**Volume per atom and net spin moment per atom of crystals that contain iridium: calculated values**

The table lists the volume per atom and net spin moment per atom of 9 crystals that contain iridium. I calculated all values with SCAN in VASP.

| crystal | structure | volume per atom (Å³) | net moment per atom (μB) |
|---|---|---|---|
| MnIr | P4/mmm | 12.914 | 0.000 |
| MnIr3 | P6_3/mmc | 13.263 | 0.000 |
| Co3Ir | P-6m2 | 11.583 | 1.443 |
| NiCuIr | P3m1 | 12.059 | 0.288 |
| Ni2Cu3PtIr3 | P31m | 12.530 | 0.268 |
| GdIr3 | R-3m | 17.010 | 1.748 |
| Ba2LaIrO6 | R-3 | 15.652 | 0.200 |
| V2NiIrSi2 | R3m | 14.366 | 0.167 |
| Co2Ir | I4/mmm | 11.677 | 0.000 |

I see no clear connection between the net spin moment per atom and the volume per atom of these crystals.